## Comparing formation energy, volume per atom, density and density of states near the Fermi level across crystals that contain iodine

In this example we look at 8 crystals that contain iodine. For each of them the table gives the formation energy, volume per atom, density and density of states near the Fermi level, all calculated with PBEsol using VASP.

| crystal | structure | formation energy (eV/atom) | volume per atom (Å³) | density (g/cm³) | DOS within 0.2 eV of the Fermi level (states/eV per atom) |
|---|---|---|---|---|---|
| Ti2InS4I | P4/mmm | −0.76 | 25.9 | 3.73 | 0.76 |
| CsCuI3 | P6_3/mmc | −0.84 | 34.8 | 5.50 | 0.73 |
| Cu2PI | R-3m | 0.06 | 17.4 | 6.81 | 0.53 |
| Cu3Sn2IN | R3m | 0.25 | 19.1 | 7.07 | 0.37 |
| La2Co2I | P-6m2 | −0.68 | 24.2 | 7.19 | 0.80 |
| RbAu3IBrCl2 | P4/mmm | −0.24 | 26.9 | 7.37 | 0.25 |
| Ni3Sn2IN | R3m | −0.01 | 17.0 | 7.72 | 0.47 |
| Au4IN | I-4m2 | 0.52 | 19.1 | 13.45 | 0.18 |

As a rule of thumb for this table, a higher formation energy mostly comes with a lower density of states near the Fermi level, even if not every pair of crystals follows it. We should not expect the rule to hold for every pair. For Cu2PI and RbAu3IBrCl2, the formation energy values are 0.06 eV/atom and −0.24 eV/atom, so Cu2PI has the higher one, but the density of states near the Fermi level values are 0.53 states/eV per atom and 0.25 states/eV per atom, and the density of states near the Fermi level of Cu2PI is higher.